Crystals of space group P6_3/mmc and their calculated band gaps

For 9 crystals of space group P6_3/mmc we calculated the band gaps with HSE06@PBE in GPAW, and the table collects the results. The geometry of each crystal comes from an earlier relaxation with PBEsol. The mean atomic mass is not a calculated result. It follows directly from the formula.

```
crystal     band gap (eV)  mean atomic mass (u)
MgI2                2.174                 92.70
K5AuAs2             1.022                 67.79
Rb2S                3.165                 67.67
Ba3Nb2PbO9          3.892                 63.27
MgBr2               3.473                 61.37
K3As                0.756                 48.05
MgCl2               4.971                 31.74
KO                  4.260                 27.55
MgF2                7.905                 20.77
```

Of all the crystals here, MgF2 has the largest band gap, at 7.905 eV, and K3As has the smallest, at 0.756 eV. If you sort by mean atomic mass, the band gap tends to drop as you go along. It is a tendency, not a strict rule. Not every pair fits. For Rb2S the mean atomic mass is 67.67 u and for K3As it is 48.05 u, so Rb2S is ahead there. Its band gap, however, is larger: 3.165 eV for Rb2S, 0.756 eV for K3As.